In Quantum ESPRESSO, with revPBE, the minimum direct gaps were calculated for 9 crystals of two elements, and the table reports the results. All calculations start from structures previously relaxed with PBEsol. Mean atomic masses in the table follow directly from the formulas and are not results of the calculations.

```
crystal,mean atomic mass (u),minimum direct gap (eV)
ZrSe2 (Pbcn),83.1,0.18
ZrS2 (Pbcn),51.8,0.75
CdTe (zinc blende),120.0,0.88
In2O3 (R-3c),55.5,1.34
Ga2O3 (Cmcm),37.5,1.68
SnO2 (P3_121),50.2,1.97
SnO2 (I-42d),50.2,2.50
ZrO2 (Pbcn),41.1,3.89
ZrO2 (Pca2_1),41.1,4.07
```

Taken over the whole table, a smaller minimum direct gap is mostly found together with a higher mean atomic mass. The tendency does not hold for SnO2 (I-42d) and Ga2O3. Of the two, SnO2 (I-42d) has the higher mean atomic mass (50.2 u against 37.5 u), while its minimum direct gap is larger: 2.50 eV against 1.68 eV. The largest minimum direct gap in the table belongs to ZrO2 (Pca2_1) (4.07 eV), the smallest to ZrSe2 (0.18 eV). For ZrO2 (Pbcn) 3.89 eV, ZrS2 0.75 eV, ZrSe2 0.18 eV, which differ only in one element taken further down its group, the minimum direct gap goes down at each step. The 6 crystals that contain oxygen have a mean minimum direct gap of 2.58 eV, the others one of 0.60 eV.